This table holds calculated band gap, density and lattice parameter a for 10 crystals with the rock-salt structure. The method was N12, and the program was VASP. Mean atomic mass is a property of the formula, not an output of the calculations.

```json
[
  {"crystal": "PbTe", "band gap (eV)": 0.77, "density (g/cm³)": 8.1, "mean atomic mass (u)": 167.4, "a (Å)": 6.49},
  {"crystal": "PbSe", "band gap (eV)": 0.39, "density (g/cm³)": 8.2, "mean atomic mass (u)": 143.1, "a (Å)": 6.14},
  {"crystal": "PbO", "band gap (eV)": 0.00, "density (g/cm³)": 10.6, "mean atomic mass (u)": 111.6, "a (Å)": 5.20},
  {"crystal": "TaC", "band gap (eV)": 0.00, "density (g/cm³)": 14.9, "mean atomic mass (u)": 96.5, "a (Å)": 4.41},
  {"crystal": "BaO", "band gap (eV)": 2.15, "density (g/cm³)": 6.1, "mean atomic mass (u)": 76.7, "a (Å)": 5.50},
  {"crystal": "SrO", "band gap (eV)": 3.37, "density (g/cm³)": 5.1, "mean atomic mass (u)": 51.8, "a (Å)": 5.13},
  {"crystal": "GaN", "band gap (eV)": 0.83, "density (g/cm³)": 7.5, "mean atomic mass (u)": 41.9, "a (Å)": 4.19},
  {"crystal": "CaO", "band gap (eV)": 3.65, "density (g/cm³)": 3.5, "mean atomic mass (u)": 28.0, "a (Å)": 4.76},
  {"crystal": "AlN", "band gap (eV)": 4.97, "density (g/cm³)": 4.2, "mean atomic mass (u)": 20.5, "a (Å)": 4.00},
  {"crystal": "BeO", "band gap (eV)": 8.77, "density (g/cm³)": 3.6, "mean atomic mass (u)": 12.5, "a (Å)": 3.59}
]
```

In most cases, where the lattice parameter a is larger, the mean atomic mass is higher. The trend fails for SrO against TaC. Lattice parameter a: 5.13 Å and 4.41 Å. Mean atomic mass: 51.8 u and 96.5 u. The mean atomic mass of SrO is lower despite the larger lattice parameter a. Group 1: the 3 crystals that contain lead, mean lattice parameter a 5.94 Å. Group 2: all others, mean lattice parameter a 4.51 Å.